**Results for crystals with the wurtzite structure: lattice parameter c and volume per atom**

The table below lists the lattice parameter c and volume per atom of 13 crystals with the wurtzite structure. All values were calculated with optB88-vdW in CP2K.

<table>
<tr><th>crystal</th><th>c (Å)</th><th>volume per atom (Å³)</th></tr>
<tr><td>CdTe</td><td>7.7201</td><td>36.826</td></tr>
<tr><td>HgSe</td><td>7.2946</td><td>31.219</td></tr>
<tr><td>AlSb</td><td>7.2447</td><td>30.221</td></tr>
<tr><td>CdSe</td><td>7.1867</td><td>29.992</td></tr>
<tr><td>SiGe</td><td>6.5440</td><td>22.166</td></tr>
<tr><td>GaP</td><td>6.4176</td><td>21.062</td></tr>
<tr><td>SnC</td><td>5.9313</td><td>16.787</td></tr>
<tr><td>InN</td><td>5.8185</td><td>16.291</td></tr>
<tr><td>GaN</td><td>5.2622</td><td>11.892</td></tr>
<tr><td>BP</td><td>5.3197</td><td>11.826</td></tr>
<tr><td>AlN</td><td>5.0039</td><td>10.518</td></tr>
<tr><td>SiC</td><td>5.0758</td><td>10.482</td></tr>
<tr><td>CuH</td><td>4.6440</td><td>8.278</td></tr>
</table>

As a rule, a larger lattice parameter c goes with a larger volume per atom, though the rule need not hold for every pair. Compare BP with GaN. The lattice parameter c is 5.3197 Å for BP and 5.2622 Å for GaN. The volume per atom, however, is 11.826 Å³ for BP and 11.892 Å³ for GaN, so it is smaller for BP. The volume per atom climbs steadily in the series AlN 10.518 Å³, GaN 11.892 Å³, InN 16.291 Å³, in which one element descends its group.